Summary of Fermi velocities across crystals of space group P4/mmm

I've put the Fermi velocities of 9 crystals of space group P4/mmm into the table below. The figures come from RPBE calculations run in GPAW 26.7.0. The mean atomic mass follows from the formula alone and needs no calculation of this kind.

| crystal | mean atomic mass (u) | mean Fermi velocity (×10⁵ m/s) |
|---|---|---|
| AlSb | 74 | 12.5 |
| Co2Cu | 60 | 2.3 |
| FeSi2 | 37 | 2.3 |
| GaSb | 96 | 10.0 |
| AlGaNi2 | 54 | 6.7 |
| TaNbC2 | 74 | 8.4 |
| HfCrN2 | 65 | 5.5 |
| InSb | 118 | 9.2 |
| Al2Rh | 52 | 7.1 |

If you compare two crystals, the one with the higher Fermi velocity usually has the higher mean atomic mass as well. AlSb goes against this: its Fermi velocity is higher than that of InSb (12.5 ×10⁵ m/s against 9.2 ×10⁵ m/s), yet its mean atomic mass is lower (74 u against 118 u). The same happens with Al2Rh and Co2Cu. Al2Rh has the higher Fermi velocity, at 7.1 ×10⁵ m/s compared with 2.3 ×10⁵ m/s, and yet its mean atomic mass is lower, at 52 u compared with 60 u for Co2Cu. Split the table into the 3 crystals that contain antimony and the rest, and the mean Fermi velocity is 10.6 ×10⁵ m/s in the first group and 5.4 ×10⁵ m/s in the second. Down the group, the Fermi velocity drops step by step: AlSb 12.5 ×10⁵ m/s, GaSb 10.0 ×10⁵ m/s, InSb 9.2 ×10⁵ m/s.